This table summarizes volume per atom and density of 9 crystals of three elements, as computed at the PBE level with CP2K. The mean atomic mass is not a calculated result but follows from the formula.

| crystal | volume per atom (Å³) | mean atomic mass (u) | density (g/cm³) |
|---|---|---|---|
| VWN2 (P-6m2) | 9.526 | 65.7 | 11.5 |
| HfNbN2 (Pmmn) | 11.212 | 74.9 | 11.1 |
| Mg3HgO4 (Cmmm) | 11.336 | 42.2 | 6.2 |
| Co4SiGe3 (R3) | 12.175 | 60.2 | 8.2 |
| Ni2SiGe (Pmm2) | 12.721 | 54.5 | 7.1 |
| Ti2Al5Ni (P2) | 15.479 | 36.2 | 3.9 |
| GaCuS2 (P3m1) | 19.610 | 49.3 | 4.2 |
| Al8AsP7 (Pmm2) | 21.225 | 31.7 | 2.5 |
| Mg4SiGe (P4/nmm) | 22.279 | 33.0 | 2.5 |

A larger volume per atom mostly goes with a lower density, though not in every case. This does not hold for Co4SiGe3 and Mg3HgO4: Co4SiGe3 has the larger volume per atom (12.175 Å³ against 11.336 Å³), but its density is higher (8.2 g/cm³ against 6.2 g/cm³). Heavier atoms explain why Co4SiGe3 is denser than Mg3HgO4 although each atom occupies more volume. Its mean atomic mass is 60.2 u, compared with 42.2 u, and density is mean atomic mass over volume per atom. Despite similar volumes per atom, 11.212 Å³ for HfNbN2 and 11.336 Å³ for Mg3HgO4, their densities differ clearly: 11.1 g/cm³ against 6.2 g/cm³.